For 10 crystals that contain antimony we calculated volume per atom and density with LDA, using VASP 6.6.1, and collected the results in the table. Unlike the other columns, the mean atomic mass comes from the formula and was not calculated.

| crystal | structure | volume per atom (Å³) | mean atomic mass (u) | density (g/cm³) |
|---|---|---|---|---|
| Al4Sb3N | Amm2 | 22.674 | 61 | 4.5 |
| Al2SbAs | P3m1 | 25.531 | 63 | 4.1 |
| AlInSbP | P3m1 | 26.398 | 74 | 4.6 |
| InB2Sb2As | I-4m2 | 21.049 | 76 | 6.0 |
| GaInSbP | P3m1 | 26.216 | 84 | 5.3 |
| AlInBSb3 | Imm2 | 26.220 | 86 | 5.5 |
| AlGa3Sb4 | R3m | 28.053 | 90 | 5.4 |
| In2SbAs | R3m | 30.560 | 107 | 5.8 |
| CuAuSb2 | Cmmm | 20.337 | 126 | 10.3 |
| In4BiSb3 | I4mm | 27.436 | 129 | 7.8 |

There is a tendency for the mean atomic mass to be higher in crystals whose density is higher. Compare InB2Sb2As with AlGa3Sb4. With 6.0 g/cm³, InB2Sb2As has a higher density than AlGa3Sb4 (5.4 g/cm³), and still its mean atomic mass of 76 u is lower than that of AlGa3Sb4, which is 90 u. AlGa3Sb4 has heavier atoms than InB2Sb2As, yet it is less dense. Each atom takes up 28.053 Å³, against 21.049 Å³ for InB2Sb2As, and that accounts for the difference. The highest density in the table belongs to CuAuSb2, at 10.3 g/cm³. At the other end is Al2SbAs, with 4.1 g/cm³. A mean density of 4.8 g/cm³ holds for the 5 crystals that contain aluminium, compared with 7.0 g/cm³ for the others.